Numerical experiment: volume per atom, maximum atomic spin moment and formation energy of crystals that contain scandium

PBE calculations in VASP 6.6.1 supplied the volume per atom, maximum atomic spin moment and formation energy of the 15 crystals that contain scandium in the following table. Mean atomic masses were obtained from the formulae rather than computed.

<table>
<tr><th>crystal</th><th>structure</th><th>volume per atom (Å³)</th><th>max. spin moment of an atom (μB)</th><th>formation energy (eV/atom)</th><th>mean atomic mass (u)</th></tr>
<tr><td>Sc6Ni16Si7</td><td>Fm-3m</td><td>12.8</td><td>0.0</td><td>−0.761</td><td>48.5</td></tr>
<tr><td>Sc2CoSi2</td><td>C2/m</td><td>16.2</td><td>0.0</td><td>−0.839</td><td>41.0</td></tr>
<tr><td>Sc2Ni2Sn</td><td>P4/mbm</td><td>17.1</td><td>0.0</td><td>−0.610</td><td>65.2</td></tr>
<tr><td>Sc2VCrC4</td><td>Pmmn</td><td>10.5</td><td>0.0</td><td>−0.436</td><td>30.1</td></tr>
<tr><td>Sc5Ni15B</td><td>P4/mmm</td><td>12.5</td><td>0.3</td><td>−0.428</td><td>53.1</td></tr>
<tr><td>Sc2Mn2Os3B4</td><td>Pbam</td><td>11.2</td><td>0.5</td><td>−0.460</td><td>74.0</td></tr>
<tr><td>LuSc2TiO6</td><td>R32</td><td>12.4</td><td>0.8</td><td>−3.125</td><td>40.9</td></tr>
<tr><td>Sc4TiMn24</td><td>I-43m</td><td>12.2</td><td>0.9</td><td>−0.039</td><td>53.3</td></tr>
<tr><td>ScCr2Si3</td><td>I4/mmm</td><td>15.1</td><td>1.0</td><td>−0.200</td><td>38.9</td></tr>
<tr><td>Sc2Co21B6</td><td>Fm-3m</td><td>10.1</td><td>1.6</td><td>−0.262</td><td>48.0</td></tr>
<tr><td>ScVFe4</td><td>P-3m1</td><td>12.9</td><td>1.8</td><td>−0.140</td><td>53.2</td></tr>
<tr><td>Sc2Mn21C6</td><td>Fm-3m</td><td>10.2</td><td>1.9</td><td>−0.070</td><td>45.4</td></tr>
<tr><td>Sr2ScRuO6</td><td>R-3</td><td>13.0</td><td>1.9</td><td>−2.497</td><td>41.7</td></tr>
<tr><td>MgSc2FeSn3</td><td>Pnma</td><td>22.1</td><td>1.9</td><td>−0.269</td><td>75.2</td></tr>
<tr><td>Sc2TiFeO6</td><td>Amm2</td><td>16.8</td><td>3.4</td><td>−2.795</td><td>29.0</td></tr>
</table>

A mean maximum atomic spin moment of 2.4 μB is found for the 3 crystals that contain iron, and of 0.7 μB for the rest. Between maximum atomic spin moment and formation energy the table reveals no consistent trend.